### Computed minimum direct gap, ionisation energy, mean nearest-neighbour distance and electron affinity of films with (010) faces

Below are 8 films with (010) faces. Their minimum direct gap, ionisation energy, mean nearest-neighbour distance and electron affinity come from r2SCAN calculations carried out in VASP.

| crystal | crystal structure | film | minimum direct gap (eV) | ionisation energy (eV) | mean nearest-neighbour distance (Å) | electron affinity (eV) |
|---|---|---|---|---|---|---|
| HfO2(010) | P2_1/c | 7.7 Å | 2.36 | 3.9 | 2.002 | 1.5 |
| ScAlN2(010) | Cm | 10.1 Å | 2.89 | 4.6 | 1.901 | 1.7 |
| YScN2(010) | C2/m | 14.9 Å | 0.68 | 3.0 | 2.229 | 2.6 |
| Sn3Te2Se(010) | C2/m | 13.1 Å | 0.70 | 4.6 | 2.889 | 3.9 |
| SiGeN2O(010) | Cc | 5.6 Å | 2.58 | 6.6 | 1.667 | 4.1 |
| In3AsPN(010) | Cm | 8.1 Å | 1.17 | 5.3 | 2.275 | 4.2 |
| IrAs2(010) | P2_1/c | 6.1 Å | 0.78 | 5.1 | 2.410 | 4.6 |
| Al2InSb3(010) | Imm2 | 6.7 Å | 0.83 | 5.0 | 2.698 | 4.8 |

Among these crystals, HfO2(010) has the smallest electron affinity, 1.5 eV, while that of Al2InSb3(010) is largest, 4.8 eV. The ionisation energy and the electron affinity tend to rise together: a higher ionisation energy usually means a larger electron affinity. The tendency does not hold for SiGeN2O(010) and Al2InSb3(010). Although SiGeN2O(010) has the higher ionisation energy, 6.6 eV compared with 5.0 eV, its electron affinity of 4.1 eV is smaller than the 4.8 eV of Al2InSb3(010).